### Table of density and volume per atom for crystals of space group P-62m

The table holds 12 crystals of space group P-62m with their density and volume per atom, all calculated with r2SCAN using the unnamed plane-wave code.

\begin{tabular}{lrr}
\hline
crystal & density (g/cm³) & volume per atom (Å³) \\
\hline
ScTa5 & 13.7 & 19.2 \\
PdIrSi & 12.8 & 14.1 \\
ThCoPb & 12.6 & 21.9 \\
TiTaGe & 10.3 & 16.3 \\
HfMoSi & 10.2 & 16.4 \\
Lu5Sc3Te & 7.8 & 27.0 \\
ScCuGe & 6.2 & 16.1 \\
GdMgGa & 6.1 & 23.0 \\
VO & 5.7 & 9.7 \\
ZrTiSi & 5.3 & 17.6 \\
YMgAg & 5.2 & 23.5 \\
ScTi5 & 4.3 & 18.3 \\
\hline
\end{tabular}

ScTa5 has the highest density in the table (13.7 g/cm³), and ScTi5 has the lowest density (4.3 g/cm³). I find no clear relation between the density and the volume per atom in this table. The density follows from two numbers, the mean atomic mass in u and the volume per atom in Å³. Dividing the first by the second and multiplying by 1.6605 gives g/cm³. Similar density, different volume per atom: PdIrSi has 12.8 g/cm³ and 14.1 Å³, ThCoPb has 12.6 g/cm³ and 21.9 Å³.